Listed below are 11 cobalt-doped crystals together with their substitution energy and density of states near the Fermi level, as calculated with PBE using the unnamed plane-wave code.

| crystal | crystal structure | defect | substitution energy (eV) | DOS within 0.4 eV of the Fermi level (states/eV per atom) |
|---|---|---|---|---|
| NiSi2 | fluorite | Co-doped, cell of 24 atoms | -0.6 | 0.26 |
| Hf3Ru2 | P6_3/m | Co-doped, cell of 30 atoms | -0.3 | 0.87 |
| NiPtSi2 | Pmc2_1 | Co-doped, cell of 32 atoms | -0.3 | 0.27 |
| Fe | bcc | Co-doped, cell of 32 atoms | -0.1 | 0.90 |
| Ni3PtSi2Ge2 | Amm2 | Co-doped, cell of 32 atoms | -0.1 | 0.26 |
| Al3NiCu2 | P2/m | Co-doped, cell of 24 atoms | 0.1 | 0.24 |
| TiNi2PtSi4 | Pm | Co-doped, cell of 32 atoms | 0.1 | 0.57 |
| Ni2PdPtSi4 | Pm | Co-doped, cell of 32 atoms | 0.1 | 0.30 |
| Ru | fcc | Co-doped, cell of 27 atoms | 0.3 | 1.11 |
| CuAsS | Pnma | Co-doped, cell of 24 atoms | 0.4 | 0.19 |
| PdPt5Si3 | C2 | Co-doped, cell of 36 atoms | 0.5 | 0.32 |

Among these crystals, Co-doped Ru has the highest density of states near the Fermi level, at 1.11 states/eV per atom, and Co-doped CuAsS the lowest, at 0.19 states/eV per atom. No clear trend connects the density of states near the Fermi level with the substitution energy among these crystals. The 6 crystals that contain nickel have a mean density of states near the Fermi level of 0.32 states/eV per atom, while the others average 0.68 states/eV per atom. Only neutral defects are considered, and their energies assume atoms exchanged with the pure elements.